We calculated the lattice parameter c, formation energy, minimum optical phonon frequency and maximum zone-centre phonon frequency without LO shift of 6 crystals of space group P6_3/mcm with PBEsol in the unnamed code and give the results in the table.

| crystal | c (Å) | formation energy (eV/atom) | min. optical phonon at Γ (cm⁻¹) | max. phonon at Γ, no LO shift (cm⁻¹) |
|---|---|---|---|---|
| Ta5C3 | 5.072 | 0.04 | −241.79 | 555.6 |
| Th5Sb3 | 6.346 | −0.70 | 36.47 | 165.0 |
| Th5Sn3 | 6.350 | −0.51 | 37.75 | 157.3 |
| La5Pb3Cl | 6.783 | −0.97 | 33.41 | 211.2 |
| La5Pb3C | 6.793 | −0.53 | −31.85 | 447.4 |
| La5Pb3Br | 6.852 | −0.92 | 35.14 | 168.5 |

There are no exceptions in this table: the order by minimum optical phonon frequency is the order by maximum zone-centre phonon frequency without LO shift read backwards. The minimum optical phonon frequency ranges from −241.79 cm⁻¹ for Ta5C3 up to 37.75 cm⁻¹ for Th5Sn3.

Negative entries in the phonon table are the usual way of writing imaginary frequencies. An imaginary frequency means the structure, as given, is not stable.